Density of states near the Fermi level and defect formation energy of point defects in crystals that contain germanium: calculated values

For 10 point defects in crystals that contain germanium, the density of states near the Fermi level and defect formation energy were calculated with Quantum ESPRESSO 7.5 at the PBEsol level. The results are given in the table.

| crystal | crystal structure | defect | DOS within 0.4 eV of the Fermi level (states/eV per atom) | defect formation energy (eV) |
|---|---|---|---|---|
| ZnRu2Ge | P4/mmm | O interstitial, cell of 33 atoms | 0.732 | −0.1 |
| Si4Ge5Pb | R3m | Pb-on-Si antisite (site 4 of 4), cell of 30 atoms | 0.135 | 0.8 |
| Si3GeSn2C4 | R3m | C vacancy (site 2 of 4), cell of 29 atoms | 0.239 | 1.0 |
| Pd4SiGe | P-6 | Si vacancy (site 1 of 2), cell of 35 atoms | 0.322 | 3.2 |
| WSiGe | I4mm | Ge vacancy, cell of 26 atoms | 0.339 | 2.1 |
| Si4GeSnC4 | R3m | Ge-on-C antisite (site 3 of 4), cell of 30 atoms | 0.160 | 3.5 |
| Ge7C | R3m | C vacancy, −1.6% biaxial strain in the (111) plane, cell of 31 atoms | 0.302 | 1.8 |
| TiGeSb | P4/nmm | Ge interstitial, cell of 25 atoms | 0.375 | 3.4 |
| WMo2Ge6 | C2/m | W-on-Ge antisite (next to 5 Ge, 3 Mo and 2 W), cell of 27 atoms | 0.318 | 2.4 |
| W2Mo2Si5Ge3 | Pm | Ge vacancy (next to 2 Ge, 1 Mo, 3 Si and 4 W), cell of 23 atoms | 0.391 | 2.2 |

The highest defect formation energy in the table is found for the Ge-on-C antisite in Si4GeSnC4 (3.5 eV), and the lowest for the O interstitial in ZnRu2Ge (−0.1 eV). For the crystals listed, the density of states near the Fermi level does not follow the defect formation energy in any evident way. All defects are neutral. Their energies are given for atoms exchanged with the pure elements.